Crystals of three elements: Debye temperature, density and shear modulus

This table holds calculated Debye temperature, density and shear modulus for 9 crystals of three elements. The method is LDA, the program Quantum ESPRESSO. The formula alone fixes the mean atomic mass, so it is not a result of the calculations.

```
crystal                    elastic Debye temperature (K)  mean atomic mass (u)  density (g/cm³)  shear modulus (GPa)
ScZr2B6 (R-3m)                                   1009.98                  32.5            5.505                  241
Sc2ZrB6 (R-3m)                                   1069.47                  27.3            4.679                  229
Hf2TaC3 (P-3m1)                                   583.18                  95.7           13.765                  221
Ti2VC3 (I4/mmm)                                   979.56                  30.5            5.450                  213
Nb2CN (P4/mmm)                                    736.33                  53.0            8.311                  198
BaTaO3 (cubic perovskite)                         476.64                  73.3            9.176                  106
TiSiC2 (P3m1)                                     683.80                  25.0            3.702                   78
AlIn2As3 (P-3m1)                                  259.39                  80.2            6.472                   29
LiSbTe2 (R-3m)                                    219.60                  96.0            6.012                   24
```

The Debye temperature mostly rises with the shear modulus: a higher shear modulus tends to mean a higher Debye temperature. Exceptions exist. For Hf2TaC3, the shear modulus is 221 GPa and the Debye temperature 583.18 K, for Nb2CN they are 198 GPa and 736.33 K, so the shear modulus of Hf2TaC3 is higher while its Debye temperature is lower. At 241 GPa, the shear modulus of ScZr2B6 is the highest in the table. At 24 GPa, that of LiSbTe2 is the lowest.